Formation energy, density of states near the Fermi level and density in a set of crystals of four elements

The following table gives calculated values for the formation energy, density of states near the Fermi level and density of 12 crystals of four elements. All values come from PBE+rVV10L calculations performed in VASP 6.6.1.

| crystal | structure | formation energy (eV/atom) | DOS within 0.2 eV of the Fermi level (states/eV per atom) | density (g/cm³) |
|---|---|---|---|---|
| CaLi4CdGe2 | R-3m | -0.3301 | 0.23 | 3.803 |
| Li2MnCoP2 | P-4m2 | -0.6703 | 0.55 | 3.943 |
| Ca2FeCuO4 | P4/mmm | -1.9555 | 0.36 | 4.541 |
| Ca2TiRuO6 | I4/m | -2.5536 | 0.25 | 4.712 |
| AlGa2SbN4 | P-42m | -0.2273 | 0.25 | 5.461 |
| Sr2TiRuO6 | I4/m | -2.5661 | 0.57 | 5.748 |
| Ba2TiRuO6 | Fm-3m | -2.5679 | 0.24 | 6.704 |
| Nb2VCN2 | I4/mmm | -0.9194 | 0.57 | 7.381 |
| TaNbMoP3 | P-6 | -0.8972 | 0.43 | 8.332 |
| TiCoNiRu | F-43m | -0.1685 | 0.84 | 8.627 |
| TiRuPb2O6 | I4/m | -1.7335 | 0.59 | 8.924 |
| CoNiCuRu | F-43m | 0.2764 | 1.07 | 9.655 |

As a rule, those crystals whose density is higher also have a density of states near the Fermi level that is higher. Not every pair follows the trend. Ba2TiRuO6, whose density is higher than that of Li2MnCoP2 (6.704 g/cm³ versus 3.943 g/cm³), has a density of states near the Fermi level of 0.24 states/eV per atom, which is lower than the 0.55 states/eV per atom found for Li2MnCoP2. Of all the entries, CoNiCuRu shows the highest density of states near the Fermi level (1.07 states/eV per atom) and CaLi4CdGe2 the lowest (0.23 states/eV per atom).